# Crystals of space group P4/mmm: transverse speed of sound and mean nearest-neighbour distance

I calculated the transverse speed of sound and mean nearest-neighbour distance for 9 crystals of space group P4/mmm with PET-OMAD-S, using UPET 0.3.1, and put the results in the table below.

```json
[
  {"crystal": "Pb2TeSe", "transverse speed of sound (km/s)": 1.587, "mean nearest-neighbour distance (Å)": 3.144},
  {"crystal": "Al2Ir", "transverse speed of sound (km/s)": 3.064, "mean nearest-neighbour distance (Å)": 2.546},
  {"crystal": "Pt8SiGe3", "transverse speed of sound (km/s)": 1.885, "mean nearest-neighbour distance (Å)": 2.486},
  {"crystal": "Ta2NbRu3", "transverse speed of sound (km/s)": 2.217, "mean nearest-neighbour distance (Å)": 2.684},
  {"crystal": "BaSrF4", "transverse speed of sound (km/s)": 2.384, "mean nearest-neighbour distance (Å)": 2.548},
  {"crystal": "PdPt", "transverse speed of sound (km/s)": 1.813, "mean nearest-neighbour distance (Å)": 2.748},
  {"crystal": "Ge4Se3S", "transverse speed of sound (km/s)": 2.384, "mean nearest-neighbour distance (Å)": 2.718},
  {"crystal": "HfSF2", "transverse speed of sound (km/s)": 3.028, "mean nearest-neighbour distance (Å)": 2.145},
  {"crystal": "CsPbICl2", "transverse speed of sound (km/s)": 1.208, "mean nearest-neighbour distance (Å)": 3.111}
]
```

At the top end for transverse speed of sound is Al2Ir with 3.064 km/s. At the bottom is CsPbICl2 with 1.208 km/s. As a rule, a higher transverse speed of sound goes along with a smaller mean nearest-neighbour distance in this table, though it doesn't hold for every pair. Ge4Se3S doesn't fit that tendency. Its transverse speed of sound is higher than that of Pt8SiGe3 (2.384 km/s against 1.885 km/s), yet its mean nearest-neighbour distance is larger (2.718 Å against 2.486 Å).